Computed with PBE+D3(BJ) (VASP): maximum zone-centre phonon frequency without LO shift, density and minimum direct gap for 8 crystals that contain germanium.

| crystal | structure | max. phonon at Γ, no LO shift (cm⁻¹) | density (g/cm³) | minimum direct gap (eV) |
|---|---|---|---|---|
| GeSn2Se6 | P-31m | 256 | 5.87 | 0.43 |
| GeSnSe2S2 | Pm | 329 | 5.11 | 0.37 |
| SiGeS4 | P-4m2 | 615 | 2.99 | 1.75 |
| MgGeO3 | P4mm | 747 | 4.22 | 2.41 |
| GeF4 | I4/mmm | 752 | 3.89 | 4.01 |
| Ge2CO2 | I-4m2 | 775 | 5.17 | 1.43 |
| GeSnO4 | Cmmm | 777 | 6.40 | 0.73 |
| SiGeN2 | R3m | 903 | 4.06 | 2.18 |

GeSnO4 has the highest density (6.40 g/cm³), SiGeS4 the lowest (2.99 g/cm³). A larger minimum direct gap usually goes with a lower density. One exception is MgGeO3. Its minimum direct gap is larger than that of SiGeS4 (2.41 eV vs 1.75 eV), but its density is higher (4.22 g/cm³ vs 2.99 g/cm³). For the 3 entries that contain tin, the density averages 5.79 g/cm³. The remaining ones average 4.07 g/cm³.